## Maximum atomic spin moments calculated for crystals of three elements

The following table gives the maximum atomic spin moments of 9 crystals of three elements, as calculated in SIESTA with PBE. The calculations were performed on crystal structures previously relaxed with PBEsol. Unlike the other columns, the mean atomic mass comes from the formula alone, not from the calculations.

```
crystal          structure  mean atomic mass (u)  max. spin moment of an atom (μB)
NaMo2O4             spinel                 39.84                             1.170
KMo2O4              spinel                 42.14                             2.022
Mn3AlN               Pm-3m                 41.16                             1.008
VCr2O6                Cmmm                 27.88                             2.202
MgNiF4                Cmmm                 26.50                             1.704
LaFeO3                Imma                 48.55                             2.708
NaMnH3    cubic perovskite                 16.19                             3.822
MnFe2Ni3              Pmmm                 57.12                             2.529
Fe2Ni2Pt                Cm                 84.83                             2.751
```

The maximum atomic spin moment does not follow the mean atomic mass in any clear way across this set.